## Table of lattice thermal conductivities at 300 K for crystals of three elements

For 17 crystals of three elements we calculated the lattice thermal conductivities at 300 K with PET-OMAD-S+D3(BJ) in UPET 0.3.1, and the results are gathered in the table below. Unlike the other columns, the mean atomic mass comes straight from the formula rather than from the calculations.

```json
[
  {"crystal": "LuInN2 (I4_1/amd)", "lattice thermal conductivity at 300 K (W/(m K))": 6, "mean atomic mass (u)": 79},
  {"crystal": "LiCoO2 (R-3m)", "lattice thermal conductivity at 300 K (W/(m K))": 34, "mean atomic mass (u)": 24},
  {"crystal": "GaAlSb2 (P-4m2)", "lattice thermal conductivity at 300 K (W/(m K))": 31, "mean atomic mass (u)": 85},
  {"crystal": "Ca3SbN (Pm-3m)", "lattice thermal conductivity at 300 K (W/(m K))": 7, "mean atomic mass (u)": 51},
  {"crystal": "MgHfN2 (R-3m)", "lattice thermal conductivity at 300 K (W/(m K))": 21, "mean atomic mass (u)": 58},
  {"crystal": "Al2InAs3 (I-4m2)", "lattice thermal conductivity at 300 K (W/(m K))": 15, "mean atomic mass (u)": 66},
  {"crystal": "Al3InAs4 (Pmm2)", "lattice thermal conductivity at 300 K (W/(m K))": 16, "mean atomic mass (u)": 62},
  {"crystal": "Ga2SbP (P-4m2)", "lattice thermal conductivity at 300 K (W/(m K))": 23, "mean atomic mass (u)": 73},
  {"crystal": "Na3TeF (Pm-3m)", "lattice thermal conductivity at 300 K (W/(m K))": 2, "mean atomic mass (u)": 43},
  {"crystal": "Ga8Sb7P (F-43m)", "lattice thermal conductivity at 300 K (W/(m K))": 15, "mean atomic mass (u)": 90},
  {"crystal": "Mg4Se3S (Pm-3m)", "lattice thermal conductivity at 300 K (W/(m K))": 12, "mean atomic mass (u)": 46},
  {"crystal": "Al2BP3 (Imm2)", "lattice thermal conductivity at 300 K (W/(m K))": 67, "mean atomic mass (u)": 26},
  {"crystal": "GeSiC2 (R3m)", "lattice thermal conductivity at 300 K (W/(m K))": 193, "mean atomic mass (u)": 31},
  {"crystal": "Al2BAs3 (I-4m2)", "lattice thermal conductivity at 300 K (W/(m K))": 40, "mean atomic mass (u)": 48},
  {"crystal": "Na2BrCl (P4/nmm)", "lattice thermal conductivity at 300 K (W/(m K))": 3, "mean atomic mass (u)": 40},
  {"crystal": "Al2SbP (P-4m2)", "lattice thermal conductivity at 300 K (W/(m K))": 31, "mean atomic mass (u)": 52},
  {"crystal": "AlIn2N3 (P-3m1)", "lattice thermal conductivity at 300 K (W/(m K))": 10, "mean atomic mass (u)": 50}
]
```

In this table the mean atomic mass and the lattice thermal conductivity at 300 K show no clear relation to each other. GeSiC2 shows the highest lattice thermal conductivity at 300 K in this set, 193 W/(m K), and Na3TeF the lowest, 2 W/(m K).